**Calculated density of states near the Fermi level and density for crystals of space group Pmmm**

The table lists the density of states near the Fermi level and density of 9 crystals of space group Pmmm, as calculated with r2SCAN in VASP.

| crystal | DOS within 0.2 eV of the Fermi level (states/eV per atom) | density (g/cm³) |
|---|---|---|
| Cd2Sn2TeS3 | 0.155 | 5.865 |
| Hg3SnTe2Se2 | 0.270 | 8.774 |
| Zr2SiGe | 0.355 | 6.236 |
| AlCuRuW | 0.414 | 11.173 |
| Mn2Zn4FePt | 0.426 | 9.368 |
| MnFeNi4Pt2 | 0.438 | 12.290 |
| Ta3Al5 | 0.444 | 8.739 |
| AlAgPtRh | 0.699 | 12.092 |
| Ta3NbRu4 | 0.796 | 13.605 |

The density of states near the Fermi level mostly increases along with the density. This does not hold for AlCuRuW and Ta3Al5. The density of AlCuRuW is higher, 11.173 g/cm³ against 8.739 g/cm³, while its density of states near the Fermi level is lower, 0.414 states/eV per atom against 0.444 states/eV per atom.

For MnFeNi4Pt2 and AlAgPtRh, the density is almost the same (12.290 g/cm³, 12.092 g/cm³), whereas the density of states near the Fermi level is clearly different (0.438 states/eV per atom, 0.699 states/eV per atom). Among the crystals listed, the density is highest for Ta3NbRu4 at 13.605 g/cm³ and lowest for Cd2Sn2TeS3 at 5.865 g/cm³.